Below are density and lattice parameter a of 6 crystals of space group P-42m that contain arsenic. We calculated them with CP2K at the PBE level. Note on the mass column: these values come from the formulas, not from the calculations.

```
crystal    density (g/cm³)  mean atomic mass (u)   a (Å)
MgSn5As4              4.89                 91.75  6.6877
MgCd5As4              5.46                 88.60  6.4684
In4Sb2AsP             5.18                101.09  6.3676
MgZn5As4              4.95                 65.09  6.0692
Ga4SbAs2P             4.88                 72.68  5.8295
AlGa2AsN4             4.90                 37.17  4.6695
```

MgSn5As4 has the largest lattice parameter a here (6.6877 Å). AlGa2AsN4 has the smallest (4.6695 Å). Where the lattice parameter a is larger, the mean atomic mass is usually higher too. An example against the trend: MgSn5As4 has a lattice parameter a of 6.6877 Å, In4Sb2AsP one of 6.3676 Å. The mean atomic mass of MgSn5As4 is 91.75 u, which is lower than 101.09 u for In4Sb2AsP. The mean lattice parameter a is 6.4084 Å for the 3 crystals that contain magnesium. It is 5.6222 Å for all other entries.